# Crystals of space group P2/c that contain silicon, computed lattice parameter c, formation energy and mean nearest-neighbour distance

For 6 crystals of space group P2/c that contain silicon, lattice parameter c, formation energy and mean nearest-neighbour distance were calculated with SevenNet-0, using SevenNet 0.13.0. The results are tabulated below. Atomic masses were taken from the formulas. They are not calculation output.

| crystal | c (Å) | formation energy (eV/atom) | mean nearest-neighbour distance (Å) | mean atomic mass (u) |
|---|---|---|---|---|
| HfTiSi4 | 6.121 | -0.57 | 2.58 | 56.4 |
| TiSiGe | 6.111 | -0.51 | 2.59 | 49.5 |
| ZrHfSi4 | 4.898 | -0.57 | 2.60 | 63.7 |
| ZrNbSi4 | 4.885 | -0.55 | 2.61 | 49.4 |
| ZrTiSi4 | 4.855 | -0.59 | 2.59 | 41.9 |
| ZrVSi4 | 4.735 | -0.48 | 2.56 | 42.4 |

A higher mean atomic mass generally goes with a larger lattice parameter c, though not in every case. An exception: ZrHfSi4 has a higher mean atomic mass than HfTiSi4 (63.7 u, 56.4 u), while its lattice parameter c of 4.898 Å is smaller than the 6.121 Å of HfTiSi4.

Of all entries, HfTiSi4 shows the largest lattice parameter c (6.121 Å) and ZrVSi4 the smallest (4.735 Å). For the 3 crystals that contain titanium, the mean lattice parameter c comes to 5.696 Å. The other crystals give 4.839 Å.